Mean nearest-neighbour distance, product of resistivity and mean free path and Drude plasma energy of elemental crystals

For 8 elemental crystals, the mean nearest-neighbour distance, product of resistivity and mean free path and Drude plasma energy were calculated with RPBE, using VASP, and the results are collected in the following table.

| crystal | mean nearest-neighbour distance (Å) | resistivity × mean free path (×10⁻¹⁶ Ω m²) | Drude plasma energy (eV) |
|---|---|---|---|
| Pt (fcc) | 2.8215 | 3.7 | 8.31 |
| Rh (fcc) | 2.7249 | 3.3 | 9.65 |
| Mg (hcp) | 3.2061 | 9.7 | 7.60 |
| Li (hcp) | 3.0989 | 10.0 | 6.43 |
| Al (fcc) | 2.8717 | 5.1 | 12.34 |
| Hf (hcp) | 3.1580 | 14.0 | 4.09 |
| Fe (bcc) | 2.4773 | 5.7 | 6.50 |
| Mo (bcc) | 2.7478 | 6.2 | 8.40 |

Of the crystals listed, Mg has the largest mean nearest-neighbour distance, 3.2061 Å, and Fe the smallest, 2.4773 Å. As the product of resistivity and mean free path increases, the mean nearest-neighbour distance mostly increases too. Compare Fe with Pt. The product of resistivity and mean free path is larger for Fe (5.7 ×10⁻¹⁶ Ω m², against 3.7 ×10⁻¹⁶ Ω m²), while the mean nearest-neighbour distance of Fe is smaller (2.4773 Å, against 2.8215 Å).